Using VASP and PBEsol, I worked out the density, lattice parameter a and Fermi velocity of 9 crystals with the Heusler structure. The results are gathered in the table. Unlike the other values, the mean atomic mass comes straight from the chemical formula.

```
crystal  density (g/cm³)  a (Å)  mean Fermi velocity (×10⁵ m/s)  mean atomic mass (u)
MgZn2Cu             6.39   6.10                           12.37                    55
CuPt2Pb            16.83   6.39                            6.90                   165
Ni2AuSi            11.47   5.83                            6.57                    86
Ni2AuGe            12.39   5.92                            5.82                    97
MnCo2Pb            11.65   6.01                            5.18                    95
MnRh2Sn            10.56   6.20                            4.14                    95
LiTiPd2             7.90   6.08                            3.77                    67
CuAuPt2            18.27   6.18                            3.23                   163
LiTiAg2             7.10   6.33                            2.96                    68
```

Here the lattice parameter a and the mean atomic mass appear to go their own ways. MnRh2Sn and CuAuPt2 have almost the same lattice parameter a, 6.20 Å and 6.18 Å, but clearly different mean atomic masses: 95 u and 163 u. The 3 crystals that contain gold average 5.98 Å in lattice parameter a. The remaining ones average 6.18 Å. The largest lattice parameter a in the table belongs to CuPt2Pb, at 6.39 Å, and the smallest to Ni2AuSi, at 5.83 Å.